### Table of minimum direct gap, surface energy and ionisation energy for films with (110) faces that contain hydrogen

For 10 films with (110) faces that contain hydrogen, we calculated the minimum direct gap, surface energy and ionisation energy with PBEsol in VASP, and the results are collected below.

```
crystal	crystal structure	film	minimum direct gap (eV)	surface energy (J/m²)	ionisation energy (eV)
MgZnHF3(110)	Cmcm	9.0 Å	5.187	0.57	7.70
LiTeH(110)	Pmc2_1	3.7 Å	3.221	0.18	5.29
CaHF(110)	half-Heusler	11.5 Å	4.294	0.60	4.85
YbH2(110)	Pnma	8.9 Å	2.897	0.99	4.83
BaAlAgH6(110)	F-43m	5.4 Å	1.967	0.33	4.68
Na2HF(110)	P4/mmm	9.4 Å	3.789	0.25	4.36
KHS(110)	Pmc2_1	4.1 Å	3.001	0.06	4.29
LiH(110)	rock salt	14.1 Å	2.785	0.81	4.25
SrCaOsH6(110)	F-43m	5.2 Å	2.214	0.70	3.90
Ca3SnH2(110)	Cmcm	20.7 Å	0.204	0.89	2.92
```

There is a general tendency here: where the ionisation energy is higher, the minimum direct gap is usually larger as well. One exception is YbH2(110) against Na2HF(110): YbH2(110) has the higher ionisation energy (4.83 eV against 4.36 eV), yet its minimum direct gap is smaller, at 2.897 eV compared with 3.789 eV. Of the crystals in the table, 3 contain fluorine. Their mean ionisation energy is 5.64 eV, while that of the others is 4.31 eV.